Crystals that contain oxygen compared by band gaps

GPAW calculations at the HSE06@PBE level gave the band gaps of the 10 crystals that contain oxygen listed here. Structure relaxation was done separately, with PBEsol. The mean atomic mass is not a calculated result but follows from the formula.

| crystal | structure | band gap (eV) | mean atomic mass (u) |
|---|---|---|---|
| CaMgO4 | P2_1/c | 5.8 | 21.40 |
| SiGe3N4O2 | P1 | 4.8 | 33.40 |
| BaMgAg2P2O8 | P-3m1 | 4.0 | 40.52 |
| LiMg2Ag3C4O12 | P1 | 3.6 | 28.15 |
| LaTaGe2O6 | C2/m | 3.1 | 56.11 |
| BaSr2Sn3O9 | P4/mmm | 2.9 | 54.18 |
| Ba3MgSn4O12 | Pmm2 | 2.7 | 55.16 |
| HfWN2O2 | Pc | 2.0 | 70.39 |
| Ag2CO3 | C2/m | 1.8 | 45.96 |
| RbKSn2O3 | R-3m | 1.6 | 58.57 |

Where the band gap is larger, the mean atomic mass is mostly lower. One exception: LaTaGe2O6 has a larger band gap than Ag2CO3 (3.1 eV against 1.8 eV), while its mean atomic mass is higher (56.11 u against 45.96 u). The 4 crystals that contain magnesium have a mean band gap of 4.0 eV, the others one of 2.7 eV. The band gap ranges from 1.6 eV for RbKSn2O3 to 5.8 eV for CaMgO4.